The data set covers 13 films with (001) faces. For each crystal it gives minimum direct gap, electron affinity and ionisation energy, calculated with PBE+D3(BJ) using CP2K 2026.2. The crystal structures were relaxed with PBEsol before these calculations.

\begin{tabular}{lrrrrr}
\hline
crystal & crystal structure & film & minimum direct gap (eV) & electron affinity (eV) & ionisation energy (eV) \\
\hline
Mg3Zn2O5(001) & Immm & 7.5 Å & 0.954 & 3.1 & 4.06 \\
SrH2(001) & – & 14 Å, H at the surface & 3.167 & 1.2 & 4.20 \\
KSbO2(001) & C2/c & 6.9 Å & 1.946 & 2.5 & 4.42 \\
Sn(001) & diamond & 9.8 Å, H-capped & 0.787 & 3.9 & 4.66 \\
Ge3Sn(001) & C2/m & 7.2 Å, H-capped & 1.104 & 3.8 & 4.88 \\
Cd2P3I(001) & C2/c & 3.7 Å & 1.459 & 3.6 & 4.88 \\
Sr4H7Cl(001) & – & 14 Å, Cl at the surface & 3.559 & 2.5 & 5.72 \\
Sr4H7Br(001) & – & 14 Å, Br at the surface & 3.518 & 2.6 & 5.91 \\
LuGaO3(001) & C2/m & 17.9 Å & 1.700 & 4.7 & 6.40 \\
Al2O3(001) & C2/m & 5.5 Å & 3.109 & 3.7 & 6.79 \\
Ge2SnO6(001) & C2/c & 5.3 Å & 1.358 & 5.7 & 6.97 \\
GeSnO4(001) & P-42\_1m & 6.1 Å & 1.406 & 6.4 & 7.81 \\
SiGeO4(001) & P2\_1 & 14.1 Å & 2.890 & 5.2 & 8.03 \\
\hline
\end{tabular}

The electron affinity ranges from 1.2 eV for SrH2(001) to 6.4 eV for GeSnO4(001). The ionisation energies mostly follow the electron affinities. A crystal with a larger electron affinity usually has a higher ionisation energy. Sn(001) and Sr4H7Br(001) are one exception to this. The electron affinity of Sn(001) is larger (3.9 eV against 2.6 eV). Its ionisation energy is lower (4.66 eV against 5.91 eV). The 4 crystals that contain germanium have a mean electron affinity of 5.3 eV. The others have a mean of 3.1 eV.